We start from 11 crystals of space group P-4m2. For each of them the table gives the elastic constant C13, volume per atom and elastic constant C33, calculated at the PET-MAD-S 1.6 level with UPET 0.3.1.

| crystal | C13 (GPa) | volume per atom (Å³) | C33 (GPa) |
|---|---|---|---|
| Sc3AgAs2Te2 | 35 | 28.57 | 31.70 |
| ZrSnSe4 | 37 | 25.74 | 52.52 |
| AlInBi2 | 32 | 35.20 | 57.86 |
| Cd4TeSeS2 | 44 | 28.48 | 61.06 |
| Zn6Te5S | 40 | 26.90 | 71.53 |
| SiGe2Pb | 43 | 26.27 | 83.18 |
| Al4As3P | 52 | 22.31 | 107.27 |
| Ga2AsP | 49 | 21.50 | 110.57 |
| LuSbN2F2 | 51 | 12.72 | 164.43 |
| B2PN | 141 | 8.79 | 490.37 |
| ReW7 | 121 | 16.01 | 559.37 |

Of the crystals in the table, AlInBi2 has the largest volume per atom, 35.20 Å³, and B2PN has the smallest, 8.79 Å³. Crystals with a higher elastic constant C13 mostly have a smaller volume per atom, although this is a tendency rather than a strict rule. A counterexample is found in Cd4TeSeS2 and ZrSnSe4: 44 GPa against 37 GPa in elastic constant C13, so Cd4TeSeS2 has the higher elastic constant C13, but 28.48 Å³ against 25.74 Å³ in volume per atom, so its volume per atom is larger. These results do not establish that each crystal can be made. Some of the structures here exist only on paper.